### Poisson's ratio, Debye temperature, elastic constant C12 and band gap for a set of crystals of three elements

This table contains the Poisson's ratio, Debye temperature, elastic constant C12 and band gap of 9 crystals of three elements. All values were obtained from calculations with PBE in GPAW.

\begin{tabular}{lrrrrr}
\hline
crystal & structure & Poisson's ratio & elastic Debye temperature (K) & C12 (GPa) & band gap (eV) \\
\hline
CuAgBr2 & R3m & 0.40 & 131 & 25.5 & 0.376 \\
LiIn2Ir & Heusler & 0.33 & 252 & 94.1 & 0.000 \\
In2AsP & P3m1 & 0.28 & 256 & 39.3 & 0.000 \\
VCoSi & half-Heusler & 0.27 & 599 & 128.7 & 0.577 \\
NaSnP & P6\_3mc & 0.25 & 247 & 17.4 & 0.592 \\
Ba4Se3O & Pm-3m & 0.25 & 224 & 15.4 & 1.359 \\
TaNbP2 & P-6m2 & 0.24 & 487 & 113.1 & 0.000 \\
NbCu3S4 & P-43m & 0.24 & 295 & 12.5 & 1.655 \\
SnPbTe2 & R-3m & 0.23 & 194 & 16.0 & 0.396 \\
\hline
\end{tabular}

- Of the crystals in the table, VCoSi has the highest elastic constant C12 (128.7 GPa) and NbCu3S4 the lowest (12.5 GPa).
- On the whole, the band gap is smaller where the elastic constant C12 is higher.
- VCoSi departs from this tendency: its elastic constant C12 is higher than that of In2AsP (128.7 GPa against 39.3 GPa), yet its band gap is larger (0.577 eV against 0.000 eV).